# Table: mean nearest-neighbour distance and surface energy for films with (010) faces that contain palladium

The table below lists the mean nearest-neighbour distance and surface energy of 17 films with (010) faces that contain palladium, which I calculated with PET-OMat-S in UPET 0.3.1.

| crystal | crystal structure | film | mean nearest-neighbour distance (Å) | surface energy (J/m²) |
|---|---|---|---|---|
| PdSe2(010) | Pa-3 | 6.3 Å | 2.47 | 0.18 |
| Rb4PdPtC4(010) | C2/m | 5.3 Å | 2.10 | 0.19 |
| PdTeSe(010) | C2/m | 5.9 Å | 2.54 | 0.50 |
| Ca2CdPd(010) | Amm2 | 6.2 Å | 2.90 | 0.55 |
| Sr2ZnPdSi6(010) | Cm | 6.6 Å | 2.61 | 0.62 |
| SrLaPd4As4(010) | C2/m | 4.3 Å | 2.58 | 0.72 |
| Pd2SiGe(010) | P2_1/m | 6.9 Å | 2.42 | 1.05 |
| PdPtSi2(010) | P2_1/m | 7.1 Å | 2.40 | 1.31 |
| NiPdSi2(010) | Pmc2_1 | 17.8 Å | 2.35 | 1.51 |
| Cu4Pd(010) | I4/m | 3.7 Å | 2.51 | 1.57 |
| PdPtSi(010) | Amm2 | 14.9 Å | 2.42 | 1.67 |
| Ni2Pd3PtSi3(010) | Amm2 | 5.3 Å | 2.34 | 1.75 |
| Ti3CoPd2Ge3(010) | Amm2 | 22.9 Å | 2.49 | 1.80 |
| PdIrSi2(010) | Pmn2_1 | 10.8 Å | 2.42 | 1.89 |
| Ni2Pd(010) | Immm | 7.0 Å | 2.50 | 2.05 |
| Fe3CoNiPd(010) | Amm2 | 7.1 Å | 2.46 | 2.12 |
| Pd2Ir(010) | Cmmm | 5.8 Å | 2.70 | 2.26 |

If we sort the table by mean nearest-neighbour distance, Rb4PdPtC4(010) comes at one end with 2.10 Å and Ca2CdPd(010) at the other with 2.90 Å. A plot of surface energy against mean nearest-neighbour distance for these crystals would show no clear trend. With 2.47 Å and 2.49 Å, PdSe2(010) and Ti3CoPd2Ge3(010) are almost equal in mean nearest-neighbour distance. Their surface energy, however, is 0.18 J/m² and 1.80 J/m².